**Computed band gaps for a set of crystals that contain tellurium**

For 11 crystals that contain tellurium, the band gaps were calculated with HSE06@PBE, using GPAW. The table collects the results. The crystal structures had been relaxed with PBE before these calculations. Unlike the other columns, the mean atomic mass comes from the chemical formula, not from the calculations.

```
crystal	mean atomic mass (u)	band gap (eV)
ZnCd2Te3 (Cm)	112.17	1.309
Zn2CdTe3 (P3m1)	104.33	1.455
Zn3CdTe4 (P3m1)	102.37	1.526
CsInTeSe (Fmmm)	113.58	2.168
TlSbTe2 (R-3m)	145.34	0.404
In2TeS (Pmn2_1)	97.32	1.608
NaBiTe2 (R-3m)	121.79	1.556
BaPt2Te3 (P4_12_12)	151.72	1.389
Cd2HgTe3 (Imm2)	134.70	0.713
Pb2TeS (P4/mmm)	143.51	0.420
MgZnCd2Te3Se (Pm)	97.03	1.633
```

In general, the mean atomic mass is lower where the band gap is larger, though not in every case. CsInTeSe and Zn3CdTe4 go against the tendency. With 2.168 eV against 1.526 eV, the band gap of CsInTeSe is larger, while its mean atomic mass, 113.58 u, is higher than that of Zn3CdTe4, 102.37 u. CsInTeSe has the largest band gap in the table, 2.168 eV, and TlSbTe2 has the smallest, at 0.404 eV.